### Computed lattice parameter c, density and lattice parameter b for crystals of space group Pm that contain nitrogen

All entries are calculated values: the lattice parameter c, density and lattice parameter b of 7 crystals of space group Pm that contain nitrogen, computed with HSE06 using the unnamed code.

\begin{tabular}{lrrr}
\hline
crystal & c (Å) & density (g/cm³) & b (Å) \\
\hline
Ge5SnN8 & 8.191 & 5.4 & 3.13 \\
Si3Ge2SnN8 & 7.970 & 4.6 & 3.04 \\
Si5SnN8 & 7.846 & 3.9 & 2.98 \\
Ta2RuCN2 & 5.225 & 12.4 & 2.93 \\
Ta2NbCN2 & 5.259 & 11.9 & 2.92 \\
Ta2WCN2 & 5.207 & 14.5 & 2.88 \\
Ta2VCN2 & 5.144 & 11.7 & 2.83 \\
\hline
\end{tabular}

No crystal in the table exceeds the lattice parameter c of Ge5SnN8 (8.191 Å), and none falls below that of Ta2VCN2 (5.144 Å). A larger lattice parameter c is, for most entries, accompanied by a larger lattice parameter b. The trend does not hold for Ta2NbCN2 and Ta2RuCN2. Although the lattice parameter c of Ta2NbCN2, 5.259 Å, is larger than that of Ta2RuCN2, 5.225 Å, the lattice parameter b of Ta2NbCN2 (2.92 Å) is smaller than that of Ta2RuCN2 (2.93 Å). Among the entries, 4 crystals contain tantalum. Their mean lattice parameter c is 5.209 Å, against 8.002 Å for the rest of the table.